Computed mean nearest-neighbour distance, degree of spin polarisation near the Fermi level and formation energy for crystals that contain manganese

Calculations with rev-vdW-DF2, carried out in VASP, provided the mean nearest-neighbour distance, degree of spin polarisation near the Fermi level and formation energy of the 19 crystals that contain manganese given in the table.

\begin{tabular}{lrrr}
\hline
crystal & mean nearest-neighbour distance (Å) & degree of spin polarisation (\%) & formation energy (eV/atom) \\
\hline
MnSiF6 (P4/mmm) & 1.8023 & 34.0 & -2.6354 \\
MnGeO2 (P4mm) & 2.0005 & 2.9 & -1.1714 \\
MnBiO3 (P4mm) & 2.0159 & 24.2 & -1.5280 \\
Mn2Ge2O5 (P-3m1) & 2.0403 & 68.1 & -1.3302 \\
MnBiO3 (R3c) & 2.0618 & 97.4 & -1.6061 \\
LaMnO3 (cubic perovskite) & 2.0930 & 30.1 & -2.8395 \\
MnS2 (R-3m) & 2.3185 & 11.6 & -0.6669 \\
Mn3Ge (Pm-3n) & 2.3189 & 43.1 & -0.0433 \\
Mn2P2Te3S3 (Cm) & 2.3235 & 45.9 & -0.1730 \\
Mn2PbP2 (P6\_3/mmc) & 2.3872 & 35.3 & 0.0850 \\
MnCrBr3Cl3 (R3) & 2.4078 & 100.0 & -1.0567 \\
Mn2TeSe (P4mm) & 2.4228 & 44.3 & -0.1718 \\
Mn2TlS2 (I4/mmm) & 2.4368 & 37.3 & -0.4939 \\
MnPTe3 (R-3) & 2.5225 & 55.8 & 0.0104 \\
MnNiTe2 (R3m) & 2.5586 & 32.7 & -0.1097 \\
MnSn (P2\_13) & 2.6431 & 32.4 & 0.1538 \\
MnTe2 (P6\_3mc) & 2.6628 & 19.9 & -0.1857 \\
MnPtSb (P4\_2/mmc) & 2.7113 & 15.1 & -0.0894 \\
MnGe2Te4 (R3m) & 2.7627 & 25.9 & -0.1121 \\
\hline
\end{tabular}

Of the crystals listed, MnGe2Te4 has the largest mean nearest-neighbour distance (2.7627 Å) and MnSiF6 the smallest mean nearest-neighbour distance (1.8023 Å). In general, a larger mean nearest-neighbour distance is accompanied by a higher formation energy.

An exception to this trend is MnTe2: its mean nearest-neighbour distance is larger than that of Mn2PbP2 (2.6628 Å vs 2.3872 Å), yet its formation energy is lower (-0.1857 eV/atom vs 0.0850 eV/atom). A similar mean nearest-neighbour distance does not imply a similar formation energy, as the comparison of MnBiO3 (R3c) (2.0618 Å, -1.6061 eV/atom) with LaMnO3 (2.0930 Å, -2.8395 eV/atom) shows.